Films with (100) faces that contain oxygen: ionisation energy, electron affinity, band gap and mean nearest-neighbour distance

Listed: 17 films with (100) faces that contain oxygen, with their ionisation energy, electron affinity, band gap and mean nearest-neighbour distance from LDA calculations in Quantum ESPRESSO.

```
crystal         crystal structure                     film  ionisation energy (eV)  electron affinity (eV)  band gap (eV)  mean nearest-neighbour distance (Å)
Li2HfO3(100)                 C2/m                    9.3 Å                   6.285                     2.1            4.2                                 1.99
HfO2(100)                       –   9 Å, Hf at the surface                   5.338                     2.1            3.3                                 2.04
Zr2Hf3O10(100)                  –   9 Å, Zr at the surface                   5.304                     2.3            3.0                                 2.05
SrTiO3(100)                I4/mcm                    5.4 Å                   5.842                     2.6            3.3                                 1.94
Al2O3(100)                   C2/m                   17.0 Å                   7.083                     2.6            4.5                                 1.78
SiO2(100)                P4_12_12                    4.9 Å                   8.849                     3.0            5.8                                 1.62
Sr2HfTiO6(100)               I4/m                   11.1 Å                   6.565                     3.5            3.1                                 2.03
Sr2MgWO6(100)                I4/m                    8.2 Å                   5.716                     3.9            1.8                                 1.97
AlGa3O6(100)                    –  12 Å, Al at the surface                   7.006                     4.3            2.7                                 1.84
ZrTiO4(100)                 I-4m2                    5.8 Å                   6.918                     4.3            2.6                                 1.88
Hf3Ti2O10(100)                  –   9 Å, Ti at the surface                   6.127                     4.6            1.5                                 1.96
Ga3InO6(100)                    –  12 Å, In at the surface                   6.942                     4.7            2.2                                 1.86
ZnO(100)                 P4_2/mnm                    8.3 Å                   5.890                     4.7            1.2                                 1.87
Ga2O3(100)                   C2/m                   17.7 Å                   7.304                     4.9            2.4                                 1.85
TiO2(100)                    C2/m                   11.6 Å                   7.827                     5.0            2.8                                 1.83
Hf3Sn2O10(100)                  –   9 Å, Sn at the surface                   5.726                     5.2            0.5                                 2.07
SiGeO4(100)                Pmn2_1                    6.9 Å                   7.138                     5.9            1.2                                 1.75
```

Range of the band gap: from 0.5 eV for Hf3Sn2O10(100) to 5.8 eV for SiO2(100). In most cases, the crystal with the larger electron affinity has the smaller band gap. An exception: the electron affinity of TiO2(100) is larger than that of Sr2MgWO6(100) (5.0 eV against 3.9 eV), but its band gap is larger (2.8 eV against 1.8 eV).